This table lists the minimum direct gap and maximum atomic spin moment of 6 crystals of four elements, which I calculated with r2SCAN in the unnamed code. Before these calculations, the crystal structures were relaxed with PBEsol. The mean atomic mass follows from the chemical formula alone, so it is not a computed result.

```
crystal     structure  mean atomic mass (u)  minimum direct gap (eV)  max. spin moment of an atom (μB)
TiFeCoO5         Amm2                  30.3                      0.8                               3.7
TiVFeO5          Amm2                  29.3                      0.5                               3.5
MgCoGeO4         Imma                  31.4                      1.7                               2.4
TiMnFeO5         Amm2                  29.8                      0.6                               3.7
InNi2SbO6          R3                  45.0                      1.1                               1.6
Na2Cu2TeO6       C2/m                  36.1                      1.7                               0.6
```

- Crystals with a higher mean atomic mass mostly have a larger minimum direct gap as well.
- This does not hold for InNi2SbO6 and MgCoGeO4: InNi2SbO6 has the higher mean atomic mass of the two, 45.0 u against 31.4 u, and still the smaller minimum direct gap, 1.1 eV against 1.7 eV.
- Of the crystals in the table, 3 contain titanium. Their mean minimum direct gap is 0.6 eV, while the others average 1.5 eV.

These results do not establish that all of the crystals can be produced. Some of them have so far only been described on paper.